### Calculated electron affinity and minimum direct gap of films that contain silicon

Listed below are the electron affinity and minimum direct gap of 10 films that contain silicon, as calculated using PBE0@PBE and the GPAW 26.7.0 code. These calculations were performed on structures relaxed earlier with PBEsol.

| crystal | crystal structure | film | electron affinity (eV) | minimum direct gap (eV) |
|---|---|---|---|---|
| SiO2(0001) | P3_121 | 9.1 Å | 3.7 | 6.453 |
| SiGeO4(100) | Pmn2_1 | 5.6 Å | 4.3 | 5.551 |
| MgSiN2(110) | I-42d | 9.8 Å | 2.0 | 4.873 |
| SiC(10-10) | P6_3mc | 8.0 Å, H-capped | 1.6 | 4.432 |
| Si3N4(0001) | P6_3/m | 7.3 Å | 3.0 | 4.084 |
| SnSiO4(010) | Cmmm | 9.7 Å | 4.9 | 3.896 |
| Si3Br(111) | – | 9 Å, H-capped, Br at the surface | 3.9 | 2.896 |
| Si2Ge(010) | C2/m | 7.8 Å, H-capped | 2.8 | 2.536 |
| Si3GeSn2(100) | I-4m2 | 6.2 Å, H-capped | 3.0 | 2.337 |
| SiGe(110) | zinc blende | 11.7 Å, H-capped | 2.9 | 2.197 |

Of all entries, SiO2(0001) shows the largest minimum direct gap, 6.453 eV, and SiGe(110) the smallest, 2.197 eV. The electron affinity and the minimum direct gap appear to be unrelated in this table. The mean minimum direct gap is 5.300 eV for the 3 crystals that contain oxygen and 3.336 eV for the rest of the set.